# Bismuth-doped crystals: change in volume per atom and distance to the site's neighbours

The table lists the change in volume per atom and distance to the site's neighbours of 9 bismuth-doped crystals, calculated with PBEsol in VASP 6.6.1.

```
crystal,crystal structure,defect,change in volume (%),mean distance to neighbours (Å)
Fe2SnPbO6,R3,"Bi-doped, cell of 40 atoms",0.076,2.38
CdPbTeS,R3m,"Bi-doped, cell of 28 atoms",0.079,3.01
ZrTi2Pb3O9,Pm,"Bi-doped, cell of 30 atoms",0.216,2.31
ZnSnP2,I-42d,"Bi-doped, cell of 32 atoms",1.224,2.68
MoSiSn,P3_212,"Bi-doped, cell of 27 atoms",1.438,2.87
Si5C3,Pm,"Bi-doped, cell of 32 atoms",2.185,2.25
Mg8SiGe3,Pm-3m,"Bi-doped, cell of 24 atoms",3.046,2.94
SiSn3O8,R-3,"Bi-doped, cell of 24 atoms",3.439,2.24
RuTe2,Pa-3,"Bi-doped, cell of 24 atoms",6.322,2.97
```

No clear trend connects change in volume per atom with distance to the site's neighbours in this table. The 3 crystals that contain lead have a mean change in volume per atom of 0.124 %, the others one of 2.942 %.